For 13 films that contain beryllium, ionisation energy, electron affinity and band gap were calculated with HSE06@PBE in GPAW 26.7.0 and are given in the table. Relaxation of the structures had been done with PBEsol, ahead of the calculations listed here.

```json
[
  {"crystal": "Be5Sn5Sb4P6(110)", "crystal structure": "–", "film": "10 Å, Sb at the surface", "ionisation energy (eV)": 4.79, "electron affinity (eV)": 3.928, "band gap (eV)": 0.9},
  {"crystal": "Be3Te2Se(110)", "crystal structure": "–", "film": "12 Å, Se at the surface", "ionisation energy (eV)": 5.57, "electron affinity (eV)": 3.209, "band gap (eV)": 2.4},
  {"crystal": "LiBeBO3(010)", "crystal structure": "P-1", "film": "4.0 Å", "ionisation energy (eV)": 7.26, "electron affinity (eV)": 1.282, "band gap (eV)": 6.0},
  {"crystal": "MgBeO2(11-20)", "crystal structure": "P3m1", "film": "4.5 Å", "ionisation energy (eV)": 6.80, "electron affinity (eV)": 1.879, "band gap (eV)": 4.9},
  {"crystal": "BeSnP2(110)", "crystal structure": "I-42d", "film": "3.8 Å", "ionisation energy (eV)": 5.82, "electron affinity (eV)": 4.152, "band gap (eV)": 1.7},
  {"crystal": "Be2CdHgS4(11-20)", "crystal structure": "P3m1", "film": "9.3 Å", "ionisation energy (eV)": 6.24, "electron affinity (eV)": 3.681, "band gap (eV)": 2.6},
  {"crystal": "Mg2Be4P3N(010)", "crystal structure": "Cm", "film": "3.5 Å", "ionisation energy (eV)": 5.80, "electron affinity (eV)": 2.633, "band gap (eV)": 3.2},
  {"crystal": "BeSiP2(11-20)", "crystal structure": "R3m", "film": "10.8 Å", "ionisation energy (eV)": 5.69, "electron affinity (eV)": 4.854, "band gap (eV)": 0.8},
  {"crystal": "Be5Sn5As4P6(110)", "crystal structure": "–", "film": "10 Å, As at the surface", "ionisation energy (eV)": 5.26, "electron affinity (eV)": 4.395, "band gap (eV)": 0.9},
  {"crystal": "ZnBe2CdTe3Se(010)", "crystal structure": "Cm", "film": "6.2 Å", "ionisation energy (eV)": 5.97, "electron affinity (eV)": 3.632, "band gap (eV)": 2.3},
  {"crystal": "Be3Te2O(110)", "crystal structure": "–", "film": "12 Å, O at the surface", "ionisation energy (eV)": 4.90, "electron affinity (eV)": 3.533, "band gap (eV)": 1.4},
  {"crystal": "K2Be2AsP(11-20)", "crystal structure": "P-6m2", "film": "3.8 Å", "ionisation energy (eV)": 3.86, "electron affinity (eV)": 1.647, "band gap (eV)": 2.2},
  {"crystal": "BeTe(110)", "crystal structure": "zinc blende", "film": "9.9 Å", "ionisation energy (eV)": 5.62, "electron affinity (eV)": 3.419, "band gap (eV)": 2.2}
]
```

At the top of the range in band gap stood LiBeBO3(010) with 6.0 eV, and at the bottom BeSiP2(11-20) with 0.8 eV. Where the band gap was larger, the electron affinity was mostly smaller.

The comparison of Be2CdHgS4(11-20) with K2Be2AsP(11-20) ran the other way. With 2.6 eV against 2.2 eV, Be2CdHgS4(11-20) had the larger band gap, yet its electron affinity of 3.681 eV was larger than the 1.647 eV of K2Be2AsP(11-20). Crystals that contain oxygen, 3 in all, averaged 4.1 eV in band gap, against 1.9 eV for the remaining ones.